## Table of Young's modulus and mean nearest-neighbour distance for crystals of three elements

The Young's modulus and mean nearest-neighbour distance given below were computed for 10 crystals of three elements at the PBEsol level, with the unnamed code used for all runs.

```
crystal   structure  Young's modulus (GPa)  mean nearest-neighbour distance (Å)
KV2O5          Pmmn                     72                               1.8521
In2AsP         R-3m                     85                               2.7565
Al5InSb6       Pmm2                     70                               2.6750
ZrTiO4       P6_3mc                     42                               1.8301
Ti2Al3C4   P6_3/mmc                    360                               2.0345
TiV2Si6        C222                    347                               2.4871
In2CoCu     Heusler                    102                               2.7101
NaCdP        P6_3mc                     43                               2.6322
Ge2SnS3       P-3m1                    110                               2.7134
Ti2TaW5      I4/mmm                    194                               2.7364
```

The highest Young's modulus in the table is found for Ti2Al3C4 (360 GPa), and the lowest Young's modulus for ZrTiO4 (42 GPa). The values of mean nearest-neighbour distance show no clear dependence on Young's modulus here. When only the 4 crystals that contain titanium are considered, the mean Young's modulus is 236 GPa. The rest average 80 GPa.